# Table of calculated maximum gap near the Fermi level and maximum atomic spin moment: point defects in crystals that contain aluminium

The table lists the maximum gap near the Fermi level and maximum atomic spin moment of 6 point defects in crystals that contain aluminium, calculated with MS2 in GPAW. The crystal structures come from a prior relaxation with PBE.

| crystal | crystal structure | defect | max. gap near the Fermi level (eV) | max. spin moment of an atom (μB) |
|---|---|---|---|---|
| TaAlPb2O6 | P4/mmm | O vacancy (next to 2 Ta), cell of 29 atoms | 0.99 | 0.003 |
| Al4GaP5 | I-4 | P vacancy (next to 4 Al), cell of 29 atoms | 1.02 | 0.046 |
| Al3Ga2As2P3 | Imm2 | P interstitial, cell of 31 atoms | 0.71 | 0.135 |
| GaAlAs2 | Cm | Al vacancy (site 2 of 3), cell of 23 atoms | 0.65 | 0.137 |
| Al4PN3 | Pm | Al vacancy (site 4 of 4), +1.5% biaxial strain in the (001) plane, cell of 31 atoms | 0.57 | 0.213 |
| Mg2NbAlO6 | R3 | 25% Au | 1.99 | 0.482 |

Of all entries, Mg2NbAlO6 with 25% Au reaches the largest maximum gap near the Fermi level (1.99 eV), while the Al vacancy in Al4PN3 shows the smallest (0.57 eV). We find no clear link between the maximum atomic spin moment and the maximum gap near the Fermi level in this set. Among the 3 crystals that contain phosphorus, the mean maximum gap near the Fermi level is 0.77 eV, against 1.21 eV for all other entries.